**Computed surface energy and density of states near the Fermi level across films with (11-20) faces that contain iridium**

For 9 films with (11-20) faces that contain iridium, the surface energy and density of states near the Fermi level shown below come from calculations with PBEsol, run in GPAW.

```
crystal,crystal structure,film,surface energy (J/m²),DOS within 0.2 eV of the Fermi level (states/eV per atom)
PdIr(11-20),R-3m,6.8 Å,2.59,1.756
CuIr(11-20),WC type,8.0 Å,2.54,1.113
IrRu(11-20),R-3m,8.1 Å,3.43,1.376
NiIrSi4(11-20),R-3m,5.9 Å,1.56,0.506
IrMo(11-20),WC type,8.3 Å,3.42,1.100
PtIr(11-20),R-3m,8.2 Å,2.69,1.417
IrRuSi4(11-20),R-3m,7.7 Å,1.57,0.482
LiIr(11-20),WC type,6.6 Å,2.15,0.976
CoIrSi4(11-20),R-3m,7.7 Å,1.71,0.498
```

Looking at surface energy alone, IrRu(11-20) leads with 3.43 J/m², and NiIrSi4(11-20) trails with 1.56 J/m². As a rule, surface energy and density of states near the Fermi level rise together in this table. The tendency has exceptions, among them IrRu(11-20) and PdIr(11-20). Although the surface energy of IrRu(11-20) is higher, at 3.43 J/m² against 2.59 J/m², its density of states near the Fermi level is lower: 1.376 states/eV per atom against 1.756 states/eV per atom. On average, the surface energy comes to 1.61 J/m² for the 3 crystals that contain silicon, and to 2.80 J/m² for the rest.